Point defects in crystals that contain tantalum: calculated outward shift of the neighbours and defect formation energy

For 15 point defects in crystals that contain tantalum, the table gives the outward shift of the neighbours and defect formation energy. These values come from calculations with MACE-MPA-0+D3(BJ), carried out in MACE.

| crystal | crystal structure | defect | mean outward shift of neighbours (Å) | defect formation energy (eV) |
|---|---|---|---|---|
| Ba2TaAlO6 | Fm-3m | Ta vacancy, cell of 39 atoms | 0.17 | 16.435 |
| TaNbO5 | P2_1/m | Ta vacancy, cell of 27 atoms | −0.13 | 13.373 |
| Y2TaNbO8 | C2 | Y vacancy (site 1 of 2), cell of 23 atoms | 0.22 | 13.152 |
| LiTa2AgO6 | R3 | Ta vacancy (site 1 of 2), cell of 39 atoms | 0.16 | 13.152 |
| LiTaO3 | R3c | Li-on-Ta antisite, cell of 40 atoms | 0.03 | 12.718 |
| TaAlO4 | Pbcn | Al vacancy, cell of 47 atoms | 0.15 | 12.207 |
| TaInO4 | P2/c | In vacancy, cell of 23 atoms | 0.03 | 9.356 |
| LuScTa2O8 | P2 | O vacancy (next to 1 Lu, 1 Sc and 1 Ta), cell of 23 atoms | 0.10 | 6.866 |
| Lu2TaNbO8 | P2 | O vacancy (site 1 of 4), cell of 23 atoms | 0.02 | 6.189 |
| Ba2TaGaO6 | P4/mmm | O vacancy (next to 1 Ga and 1 Ta), cell of 29 atoms | 0.07 | 5.739 |
| K3TaNb2O9 | P4mm | O vacancy (site 5 of 6), cell of 29 atoms | 0.09 | 5.603 |
| K2TaNbO6 | Amm2 | O vacancy (site 3 of 5), cell of 29 atoms | 0.09 | 5.192 |
| TaAlPb2O6 | Pmm2 | O vacancy (site 2 of 5), cell of 39 atoms | 0.26 | 4.699 |
| Ta3NbO10 | Amm2 | O vacancy (site 4 of 6), cell of 27 atoms | 0.21 | 4.577 |
| Li4TaAlO6 | Amm2 | Al-on-Li antisite (5-fold site), cell of 36 atoms | −0.19 | 0.164 |

The largest outward shift of the neighbours in the table belongs to the O vacancy in TaAlPb2O6, at 0.26 Å, and the smallest to the Al-on-Li antisite in Li4TaAlO6, at −0.19 Å. Knowing the outward shift of the neighbours of a crystal in this table tells us little about its defect formation energy. We treat the defects as neutral, with energies for atoms exchanged with the pure elements.